This table contains calculated values of outward shift of the neighbours and maximum shift of a host atom for 16 point defects in crystals that contain arsenic. All calculations were done in GPAW 26.7.0 using PBEsol.

```
crystal,crystal structure,defect,mean outward shift of neighbours (Å),max. shift of a host atom (Å)
Ta2Nb4AsP5,Cm,"As-on-P antisite (site 2 of 5), cell of 36 atoms",0.0,0.05
NbSiAs,P4/nmm,"As vacancy, cell of 23 atoms",0.0,0.05
Si3As4,P-43m,"Si-on-As antisite, cell of 56 atoms",-0.1,0.10
Al6AsP5,P3m1,"Al vacancy (site 1 of 6), cell of 47 atoms",0.0,0.10
Ga2InAs3,Pmm2,"Ga-on-In antisite, cell of 24 atoms",-0.1,0.12
Ga3In3Sb2As4,Cm,"In-on-Ga antisite (next to 3 As and 1 Sb), cell of 24 atoms",0.1,0.13
GaAlAs2,P3m1,"Al-on-As antisite (site 5 of 6), cell of 36 atoms",0.0,0.16
AlInAsP,P3m1,"Al-on-P antisite (next to 3 Al and 1 In), cell of 36 atoms",0.1,0.18
NbMoAs2,P-3m1,"As-on-Nb antisite (site 2 of 2), cell of 32 atoms",0.0,0.24
K4ZnAs2,R-3m,"K vacancy (10-fold site), cell of 27 atoms",-0.1,0.37
AlGaIn2As4,R3m,"In vacancy (site 2 of 2), cell of 31 atoms",-0.3,0.40
Al2GaAs3,Cm,"As vacancy (site 1 of 6), cell of 35 atoms",-0.3,0.49
Al2InAsP2,Imm2,"In vacancy, cell of 29 atoms",-0.3,0.62
AlGa7As8,Pm,"As vacancy (site 6 of 6), cell of 31 atoms",-0.2,0.72
In5SbAs3P,Cm,"In vacancy (site 4 of 5), cell of 29 atoms",-0.5,1.00
Ga4SbAs3,Amm2,"As vacancy (site 1 of 2), cell of 31 atoms",-0.2,1.05
```

Averaged over the 3 crystals that contain antimony, the maximum shift of a host atom is 0.73 Å, compared with 0.28 Å for the remaining crystals. A larger maximum shift of a host atom usually goes together with a smaller outward shift of the neighbours in this table. One exception is the Al-on-P antisite in AlInAsP. Its maximum shift of a host atom is larger than that of the Si-on-As antisite in Si3As4 (0.18 Å against 0.10 Å), but its outward shift of the neighbours, 0.1 Å, is larger than that of the Si-on-As antisite in Si3As4, -0.1 Å.